Here we look at 17 iron-doped crystals. Their maximum atomic spin moment and gap between filled and empty levels, given in the table, come from calculations with r2SCAN carried out in VASP.

```
crystal     crystal structure                      defect  max. spin moment of an atom (μB)  gap between filled and empty levels (eV)
AlN                 rock salt  Fe-doped, cell of 32 atoms                              3.94                                     0.981
MnAl2O4                spinel  Fe-doped, cell of 28 atoms                              4.45                                     0.656
LiO                  P6_3/mmc  Fe-doped, cell of 72 atoms                              3.44                                     0.000
AlGa2As3                 P3m1  Fe-doped, cell of 24 atoms                              3.62                                     0.101
Cu2SiS3                    Cc  Fe-doped, cell of 36 atoms                              3.48                                     0.000
Mg4NiO5                  C2/m  Fe-doped, cell of 50 atoms                              3.60                                     0.618
NiF2                   rutile  Fe-doped, cell of 24 atoms                              3.69                                     0.547
Ba2SrTi3O9               Amm2  Fe-doped, cell of 30 atoms                              3.32                                     0.581
SiC                  wurtzite  Fe-doped, cell of 36 atoms                              3.33                                     0.000
Li2TiF6              P4_2/mnm  Fe-doped, cell of 36 atoms                              3.42                                     0.327
Zn2SiGeAs4                I-4  Fe-doped, cell of 32 atoms                              3.38                                     0.000
TiSiC2                   P3m1  Fe-doped, cell of 48 atoms                              3.07                                     0.000
GaAlN2                   P3m1  Fe-doped, cell of 32 atoms                              3.90                                     1.502
AlGa4InP6                P3m1  Fe-doped, cell of 36 atoms                              3.56                                     0.087
AgGaS2                  I-42d  Fe-doped, cell of 32 atoms                              3.67                                     0.759
PtSnSe4                  Imma  Fe-doped, cell of 24 atoms                              2.19                                     0.000
AlGa4As5                  R3m  Fe-doped, cell of 30 atoms                              3.59                                     0.137
```

The maximum atomic spin moment is largest for Fe-doped MnAl2O4, at 4.45 μB, and smallest for Fe-doped PtSnSe4, at 2.19 μB. As a rule, though not without exceptions, a larger gap between filled and empty levels goes together with a larger maximum atomic spin moment in this table. Fe-doped Ba2SrTi3O9 and Fe-doped Cu2SiS3 go against this tendency. Fe-doped Ba2SrTi3O9 has the larger gap between filled and empty levels (0.581 eV against 0.000 eV), yet its maximum atomic spin moment is smaller: 3.32 μB against 3.48 μB. For the 6 crystals that contain aluminium, the maximum atomic spin moment averages 3.84 μB, whereas the remaining crystals have a mean of 3.33 μB.